Calculated density of states near the Fermi level and density of crystals of three elements

The table lists 17 crystals of three elements with their density of states near the Fermi level and density, calculated with SCAN in GPAW.

| crystal | DOS within 0.2 eV of the Fermi level (states/eV per atom) | density (g/cm³) |
|---|---|---|
| SrAl2Si2 (P-3m1) | 0.088 | 2.91 |
| TiAl4Cu (I4/mmm) | 0.830 | 3.31 |
| Li2AlPd (F-43m) | 0.346 | 4.46 |
| CsCdH3 (cubic perovskite) | 0.058 | 5.25 |
| LiGaTe2 (R-3m) | 0.290 | 5.61 |
| Li2GaPd (F-43m) | 0.339 | 5.81 |
| BaNbO3 (cubic perovskite) | 0.254 | 6.72 |
| Ti2CuAg (P4mm) | 0.553 | 7.23 |
| HfMoP2 (P-3m1) | 0.373 | 8.81 |
| ZrInNi2 (Heusler) | 0.752 | 8.84 |
| Ti2CuAu (P4mm) | 0.531 | 9.64 |
| NbRuGe (P-6m2) | 0.454 | 9.74 |
| LiZn2Pt (Heusler) | 0.282 | 10.34 |
| ZrCu2Hg (Heusler) | 0.307 | 11.06 |
| AlAu2Sn (P-6m2) | 0.265 | 11.16 |
| HfMoN2 (P-6m2) | 0.227 | 11.60 |
| Cu2AuBi (F-43m) | 0.464 | 12.61 |

The density does not follow the density of states near the Fermi level in any clear way here. Density: maximum for Cu2AuBi (12.61 g/cm³), minimum for SrAl2Si2 (2.91 g/cm³).